For 7 crystals of three elements, the density of states near the Fermi level, degree of spin polarisation near the Fermi level and net spin moment per atom were calculated with PBEsol in SIESTA. The values are given below. Relaxation of the structures had been done with PBE+D3(BJ) in advance. Mean atomic masses are taken from the formulas, not from the calculations.

```
crystal  structure  mean atomic mass (u)  DOS within 0.2 eV of the Fermi level (states/eV per atom)  degree of spin polarisation (%)  net moment per atom (μB)
CoNiO4        P2/m                    30                                                      0.513                             67.9                     0.152
VClO          Pmmn                    34                                                      0.796                            100.0                     0.667
VMoS4        P-6m2                    46                                                      0.341                             33.4                     0.116
VWS4         P-6m2                    61                                                      0.415                             22.9                     0.074
V2Se3S        P3m1                    62                                                      0.417                             31.9                     0.272
VSnSe4        P2/m                    81                                                      0.560                             48.0                     0.138
VSnTe4        P3m1                   113                                                      0.741                             53.1                     0.256
```

Where the net spin moment per atom is larger, the density of states near the Fermi level is mostly higher too. An exception is V2Se3S: its net spin moment per atom is larger than that of VSnSe4 (0.272 μB against 0.138 μB), yet its density of states near the Fermi level is lower (0.417 states/eV per atom against 0.560 states/eV per atom). VClO has the largest net spin moment per atom (0.667 μB) and VWS4 the smallest net spin moment per atom (0.074 μB).